### Mean nearest-neighbour distance and formation energy for a set of crystals that contain titanium

For this exercise I calculated the mean nearest-neighbour distance and formation energy of 10 crystals that contain titanium with MACE-MPA-0, running MACE 0.3.16, and collected the results in the table below. Only the mean atomic mass is not a calculated result here. The formula determines it.

| crystal | structure | mean nearest-neighbour distance (Å) | formation energy (eV/atom) | mean atomic mass (u) |
|---|---|---|---|---|
| Sc2TiSiO7 | Cm | 1.7916 | -3.387 | 25.26 |
| EuTiO3 | cubic perovskite | 2.1340 | -3.290 | 49.56 |
| Ba2TiNbO6 | Fm-3m | 2.2102 | -3.088 | 51.14 |
| TiTa3O8 | P2/m | 1.9925 | -2.892 | 59.89 |
| TiTaGe2O6 | P4/mmm | 2.0640 | -2.119 | 47.01 |
| Zr2TiN3 | P-3m1 | 2.2304 | -1.714 | 45.39 |
| LaTiS2N | I2_12_12_1 | 2.3270 | -1.622 | 52.98 |
| Ti2HgN2 | P4mm | 2.1012 | -0.868 | 64.87 |
| Ti2Al3Co | Pmm2 | 2.6487 | -0.393 | 39.27 |
| TiAlCoCu | Pmmm | 2.5236 | -0.344 | 49.33 |

Crystals with a larger mean nearest-neighbour distance mostly have a higher formation energy as well. Not every pair fits. The formation energy of EuTiO3 is lower than that of TiTa3O8 (-3.290 eV/atom against -2.892 eV/atom), although the mean nearest-neighbour distance of EuTiO3 is larger (2.1340 Å against 1.9925 Å).

Of all entries, Ti2Al3Co has the largest mean nearest-neighbour distance, at 2.6487 Å, and Sc2TiSiO7 the smallest, at 1.7916 Å. I find Ba2TiNbO6 and Zr2TiN3 nearly matched in mean nearest-neighbour distance (2.2102 Å, 2.2304 Å), while their formation energy values (-3.088 eV/atom, -1.714 eV/atom) are clearly different.